# Crystals of space group R-3m, calculated volume per atom, density and minimum optical phonon frequency

Listed are 14 crystals of space group R-3m with their volume per atom, density and minimum optical phonon frequency, as calculated with PET-OMat-S in UPET.

| crystal | volume per atom (Å³) | density (g/cm³) | min. optical phonon at Γ (cm⁻¹) |
|---|---|---|---|
| YPt3B | 16.345 | 13.9 | −135.3 |
| FeCuSi4 | 13.567 | 4.7 | 112.2 |
| NiMo | 13.462 | 9.5 | 104.5 |
| Ac4CdHgGe2 | 31.501 | 9.0 | 33.7 |
| CaPbTe2 | 34.374 | 6.1 | 52.5 |
| Nb2C | 14.411 | 7.6 | 172.2 |
| Cd2SbCl | 28.001 | 5.7 | −55.2 |
| Al2Ni2Ag | 13.848 | 6.7 | 57.8 |
| HgPSe2 | 22.160 | 7.3 | 42.5 |
| ScNbC2 | 11.893 | 5.7 | 182.6 |
| Ti2Fe4GeC | 10.979 | 7.6 | −270.3 |
| Si3Sn2 | 26.144 | 4.1 | 26.5 |
| SnSb2Te2Se2 | 28.994 | 6.3 | 35.7 |
| TiNbAl2Ni4 | 13.098 | 6.8 | 81.8 |

The density ranges from 4.1 g/cm³ for Si3Sn2 to 13.9 g/cm³ for YPt3B. No clear link between the density and the minimum optical phonon frequency appears here. The phonon frequencies below include negative values for imaginary modes. These indicate that the structure is not stable in this form.